### Calculated gap between filled and empty levels, substitution energy, distance to the site's neighbours and change in volume per atom of scandium-doped crystals

The table below gives calculated values of the gap between filled and empty levels, substitution energy, distance to the site's neighbours and change in volume per atom for 8 scandium-doped crystals. All calculations used PBEsol as implemented in Quantum ESPRESSO.

| crystal | crystal structure | defect | gap between filled and empty levels (eV) | substitution energy (eV) | mean distance to neighbours (Å) | change in volume (%) |
|---|---|---|---|---|---|---|
| SrCdF4 | R-3m | Sc-doped, cell of 24 atoms | 0.00 | 0.7 | 2.170 | -1.898 |
| YGaN2 | P-4m2 | Sc-doped, cell of 32 atoms | 0.59 | -0.7 | 2.080 | -1.520 |
| LaYAl2O6 | Imm2 | Sc-doped, cell of 40 atoms | 3.84 | 1.1 | 2.593 | -1.441 |
| ZrHf3O8 | Pmm2 | Sc-doped, cell of 24 atoms | 0.00 | 3.0 | 2.090 | -0.056 |
| TiSnPb2O6 | P4mm | Sc-doped, cell of 40 atoms | 0.00 | -3.5 | 2.106 | 0.441 |
| ZrTiO4 | I-4m2 | Sc-doped, −1% biaxial strain in the (001) plane, cell of 30 atoms | 0.04 | 1.4 | 2.071 | 1.282 |
| GaAlN2 | P3m1 | Sc-doped, cell of 32 atoms | 2.66 | -0.1 | 2.040 | 2.019 |
| HfTiO4 | Pmn2_1 | Sc-doped, cell of 24 atoms | 0.00 | 2.1 | 2.041 | 2.623 |

In the present data, substitution energy and gap between filled and empty levels vary largely independently of each other. Separating the 3 crystals that contain titanium from the rest gives mean gaps between filled and empty levels of 0.01 eV and 1.42 eV, respectively.

Only neutral defects are treated, and their energies correspond to atoms exchanged with the pure elements.